**Calculated maximum gap near the Fermi level and defect formation energy of oxygen interstitials**

Using VASP with PBEsol, we obtained the maximum gap near the Fermi level and defect formation energy of 11 oxygen interstitials, listed below.

\begin{tabular}{lrrrr}
\hline
crystal & crystal structure & defect & max. gap near the Fermi level (eV) & defect formation energy (eV) \\
\hline
Ga2InP3 & P3m1 & O interstitial, cell of 25 atoms & 0.9 & -1.58 \\
CaFeP2O7 & P-1 & O interstitial, cell of 45 atoms & 0.5 & -0.25 \\
ScInN2 & P3m1 & O interstitial, cell of 37 atoms & 1.4 & 0.37 \\
GeSiC2 & P6\_3mc & O interstitial, cell of 33 atoms & 1.7 & 0.75 \\
NbPO5 & P4/nmm & O interstitial, cell of 29 atoms & 2.0 & 1.56 \\
In2SiGeO7 & Cm & O interstitial, cell of 34 atoms & 2.0 & 1.58 \\
Zr3TiO8 & I-42m & O interstitial, cell of 25 atoms & 3.0 & 1.61 \\
Rb4VGaF12 & P-3m1 & O interstitial, cell of 37 atoms & 1.1 & 1.99 \\
ZrHfTiGeO8 & I-4 & O interstitial, cell of 25 atoms & 3.1 & 2.02 \\
AlGaO3 & R3 & O interstitial, cell of 41 atoms & 3.5 & 2.14 \\
K2GeF6 & P-3m1 & O interstitial, cell of 28 atoms & 3.6 & 2.54 \\
\hline
\end{tabular}

Crystals with a larger maximum gap near the Fermi level tend to have a higher defect formation energy as well. For the O interstitial in NbPO5 and the O interstitial in Rb4VGaF12 the pattern is reversed: the O interstitial in NbPO5 leads in maximum gap near the Fermi level (2.0 eV against 1.1 eV), yet its defect formation energy is lower (1.56 eV against 1.99 eV).

At the two ends of the defect formation energy range sit the O interstitial in K2GeF6, with 2.54 eV, and the O interstitial in Ga2InP3, with -1.58 eV. On average, the defect formation energy is -0.09 eV for the 3 crystals that contain phosphorus and 1.62 eV for the others. We consider neutral defects only, and their energies assume atoms are exchanged with the pure elements.